For 16 crystals that contain oxygen, the band gaps below were calculated with mBJ in VASP. The structures had been relaxed beforehand with a different method, r2SCAN. Unlike the other columns, the mean atomic mass comes from the formula, not from the calculations.

```
crystal	band gap (eV)	mean atomic mass (u)
CaTiO3 (Pnma)	3.35	27
NbVO5 (C2/m)	1.77	32
CaZrO3 (cubic perovskite)	4.30	36
AlInO3 (R3c)	4.27	38
ZrGeO3 (P4mm)	2.19	42
Zr3HfO8 (P-4m2)	5.14	48
SrZr2SnO6 (P4/mmm)	3.76	48
TiCd2SnO6 (R3)	3.94	49
CaZr2PbO6 (I-42m)	4.36	53
LuScTa2O8 (P2)	5.15	59
Ba2InSbO6 (Fm-3m)	2.62	61
HfWO5 (C2)	3.50	63
Ba3Hf2SnO9 (P-3m1)	5.71	69
PbZrO3 (I4/m)	3.52	69
LaHfNO2 (Pmma)	1.76	73
ScTaPb2O6 (Pmm2)	3.55	74
```

The mean atomic mass gives no clear guide to the band gap here. LaHfNO2 and ScTaPb2O6 have nearly the same mean atomic mass (73 u and 74 u), but their band gap differs clearly: 1.76 eV against 3.55 eV.